The following table covers 12 crystals of space group Pm that contain iridium. Their formation energy and maximum zone-centre phonon frequency without LO shift are not measured values but results of PET-OMat-S calculations that I carried out with UPET. The mean atomic mass is fixed by the formula of each crystal and is therefore not a calculated result.

| crystal | formation energy (eV/atom) | mean atomic mass (u) | max. phonon at Γ, no LO shift (cm⁻¹) |
|---|---|---|---|
| Pt2Ir2SiGe3 | -0.489 | 128 | 374.2 |
| ZrNb2IrSi4 | -0.549 | 73 | 449.3 |
| Ni2IrMoSi4 | -0.397 | 65 | 424.3 |
| Pd2PtIrSi4 | -0.631 | 89 | 401.2 |
| Ni2Ir2SiGe3 | -0.380 | 93 | 356.6 |
| PtIrSiGe | -0.555 | 122 | 387.8 |
| Mn3PtIrMo3 | -0.113 | 105 | 260.7 |
| Ti2IrRuSi4 | -0.509 | 63 | 463.2 |
| PdPtIr2Si4 | -0.686 | 100 | 421.5 |
| Pd4Ir2SiGe2 | -0.429 | 109 | 358.4 |
| NiIr3Si2Ge2 | -0.483 | 105 | 419.8 |
| Al4Pt3Ir | -0.877 | 111 | 308.7 |

As a tendency, the maximum zone-centre phonon frequency without LO shift and the mean atomic mass run in opposite directions: the crystals whose maximum zone-centre phonon frequency without LO shift is higher mostly have a mean atomic mass that is lower. The tendency does not hold for Pt2Ir2SiGe3 and Mn3PtIrMo3. The maximum zone-centre phonon frequency without LO shift is 374.2 cm⁻¹ for Pt2Ir2SiGe3 and 260.7 cm⁻¹ for Mn3PtIrMo3, so it is higher for Pt2Ir2SiGe3, whereas the mean atomic mass of Pt2Ir2SiGe3 (128 u) is higher than that of Mn3PtIrMo3 (105 u). PtIrSiGe and Ni2Ir2SiGe3 also depart from the tendency. Although the maximum zone-centre phonon frequency without LO shift of PtIrSiGe is higher, at 387.8 cm⁻¹ compared with 356.6 cm⁻¹ for Ni2Ir2SiGe3, its mean atomic mass (122 u) is higher than that of Ni2Ir2SiGe3 (93 u).